## Crystals with the cubic perovskite structure that contain oxygen: bulk modulus, shear modulus and Poisson's ratio

In the following table, 11 crystals with the cubic perovskite structure that contain oxygen are compared by their bulk modulus, shear modulus and Poisson's ratio. These values come from calculations with PBEsol in VASP.

| crystal | bulk modulus (GPa) | shear modulus (GPa) | Poisson's ratio |
|---|---|---|---|
| TiGeO3 | 196.8 | 88.7 | 0.30 |
| AlInO3 | 196.9 | 89.8 | 0.30 |
| CsSbO3 | 127.8 | 93.5 | 0.21 |
| PbTiO3 | 190.0 | 98.8 | 0.28 |
| BaCrO3 | 182.3 | 87.8 | 0.29 |
| BaTiO3 | 179.8 | 116.4 | 0.23 |
| BaWO3 | 208.6 | 99.4 | 0.29 |
| BaVO3 | 191.7 | 120.5 | 0.24 |
| SrTiO3 | 184.9 | 117.4 | 0.24 |
| MgTiO3 | 193.4 | 91.6 | 0.30 |
| CaTiO3 | 189.2 | 110.7 | 0.26 |

The series MgTiO3 0.30, CaTiO3 0.26, SrTiO3 0.24, BaTiO3 0.23 changes only one element, which moves down a group of the periodic table. The Poisson's ratio decreases at each step. The Poisson's ratio and the bulk modulus seem to follow each other: in most cases, a crystal with a higher Poisson's ratio also has a higher bulk modulus. BaCrO3 and BaVO3 go against this tendency. BaCrO3 has the higher Poisson's ratio of the two (0.29 against 0.24), but its bulk modulus (182.3 GPa) is lower than that of BaVO3 (191.7 GPa).